Calculated effective electron mass and effective hole mass of crystals that contain arsenic

Below are 17 crystals that contain arsenic with their effective electron mass and effective hole mass. Each value was computed in FLEUR MaX-R8.1 at the PBE level.

| crystal | electron mass (mₑ) | hole mass (mₑ) |
|---|---|---|
| Zr4Co4Sb3As (P-43m) | 1.86 | 1.43 |
| HfTl2As2S6 (P-3) | 1.09 | 0.58 |
| AlAsO3 (R3m) | 0.74 | 1.42 |
| AlBSbAs (R3m) | 0.34 | 0.20 |
| Al3AsP2 (P3m1) | 0.33 | 0.31 |
| Al3As2P (P3m1) | 0.33 | 0.27 |
| Al5As3P2 (R3m) | 0.33 | 0.28 |
| AlAs (zinc blende) | 0.32 | 0.23 |
| Al4As3P (P-43m) | 0.31 | 0.25 |
| AlBAsN (P3m1) | 0.26 | 0.32 |
| Al2SbAs (P-4m2) | 0.10 | 0.19 |
| LiZnAs (half-Heusler) | 0.04 | 0.10 |
| AlGa2As3 (I-4m2) | 0.04 | 0.10 |
| AlIn2As2P (I-4m2) | 0.04 | 0.09 |
| Ga4As3P (Cm) | 0.03 | 0.08 |
| Ga4As3P (Amm2) | 0.03 | 0.08 |
| Ga5As4P (I-4) | 0.03 | 0.07 |

In most cases, where the effective hole mass is larger, the effective electron mass is larger. Not all pairs follow the trend. AlBAsN has a larger effective hole mass than AlBSbAs (0.32 mₑ vs. 0.20 mₑ). Its effective electron mass is smaller, though: 0.26 mₑ vs. 0.34 mₑ. Top of the range in effective hole mass: Zr4Co4Sb3As, 1.43 mₑ. Bottom: Ga5As4P, 0.07 mₑ.